The following table gives the gap between filled and empty levels and maximum atomic spin moment of 14 point defects in crystals that contain hafnium. Every value in it was calculated with PBE in CP2K 2026.2. Before these calculations, the structures had been relaxed with another method, namely PBEsol.

\begin{tabular}{lrrrr}
\hline
crystal & crystal structure & defect & gap between filled and empty levels (eV) & max. spin moment of an atom (μB) \\
\hline
HfSiSn2O8 & Cmmm & N-doped, cell of 24 atoms & 1.177 & 0.85 \\
HfCdAs2O8 & I-4m2 & Ge-doped, cell of 36 atoms & 0.000 & 0.13 \\
HfSiO4 & Cmmm & 25\% P & 0.000 & 0.80 \\
HfTiPb2O6 & Pmm2 & Ti-on-Pb antisite, cell of 30 atoms & 0.236 & 1.33 \\
HfSnO4 & Cmmm & N-doped, cell of 24 atoms & 1.335 & 0.97 \\
Ba2ZrHfO6 & P4/mmm & F interstitial, cell of 31 atoms & 0.239 & 0.63 \\
Cs2HfF6 & P-3m1 & F vacancy, cell of 26 atoms & 0.954 & 0.89 \\
ZrHfSnSe6 & – & Hf vacancy, sheet, cell of 35 atoms & 0.000 & 0.32 \\
Ba2HfTiO6 & Amm2 & O vacancy (next to 1 Ti), cell of 29 atoms & 0.000 & 0.00 \\
HfTi3O8 & Cmmm & O vacancy (site 3 of 3), cell of 23 atoms & 0.000 & 0.00 \\
BaHfSO2 & P4mm & Fe-doped, cell of 40 atoms & 0.602 & 3.06 \\
HfSiGe2O8 & Cmmm & 12.5\% N & 0.335 & 0.91 \\
HfTiV2O8 & Cm & V vacancy (5-fold site), cell of 35 atoms & 0.384 & 0.79 \\
ZrHfSi2O8 & I-4m2 & Zr vacancy, cell of 47 atoms & 0.000 & 0.35 \\
\hline
\end{tabular}

As a rough rule, the larger the gap between filled and empty levels, the larger the maximum atomic spin moment, with some exceptions. Compare N-doped HfSiSn2O8 and the Ti-on-Pb antisite in HfTiPb2O6. The gap between filled and empty levels is 1.177 eV for N-doped HfSiSn2O8 and 0.236 eV for the Ti-on-Pb antisite in HfTiPb2O6, the maximum atomic spin moment 0.85 μB and 1.33 μB. Here the crystal with the larger gap between filled and empty levels has the smaller maximum atomic spin moment, contrary to the trend. Another exception I want to point out is N-doped HfSnO4 against Fe-doped BaHfSO2: N-doped HfSnO4 has the larger gap between filled and empty levels (1.335 eV versus 0.602 eV), but its maximum atomic spin moment of 0.97 μB is smaller than the 3.06 μB of Fe-doped BaHfSO2.